For 13 crystals of space group Imm2, the band gaps were computed with Quantum ESPRESSO 7.5 using RPBE. The values are collected in the table below. Geometries were taken from an earlier relaxation with PBEsol. As for the mean atomic mass, it follows from the formula alone and is not a product of the calculations.

| crystal | mean atomic mass (u) | band gap (eV) |
|---|---|---|
| Nb3CrN4 | 48 | 0.000 |
| Mg2Zn3O5 | 32 | 1.612 |
| Mg2Hg3O5 | 73 | 0.000 |
| Mg2Hg3Te5 | 129 | 0.518 |
| TaNbN2 | 75 | 0.555 |
| BaSrTi2O6 | 42 | 2.095 |
| Mg2Hg3Se5 | 105 | 0.425 |
| ZnHg2Te2S | 126 | 0.000 |
| BaCaTi2O6 | 37 | 2.394 |
| Mg2Hg3S5 | 81 | 0.918 |
| BaTi2SnO6 | 45 | 1.498 |
| BaTi2PbO6 | 54 | 2.276 |
| BaSrBi | 145 | 0.000 |

- A larger band gap generally goes along with a lower mean atomic mass in this table.
- A comparison of Mg2Hg3S5 with Nb3CrN4 runs the other way. With 0.918 eV against 0.000 eV, the band gap of Mg2Hg3S5 is larger, while its mean atomic mass, 81 u against 48 u, is higher.
- Along Mg2Hg3O5 0.000 eV, Mg2Hg3S5 0.918 eV, Mg2Hg3Se5 0.425 eV, Mg2Hg3Te5 0.518 eV, where only one element changes as one goes down its group, the band gap follows no single direction.

Whether every crystal listed here can actually be made is not something such calculations reveal, and some are known only on paper.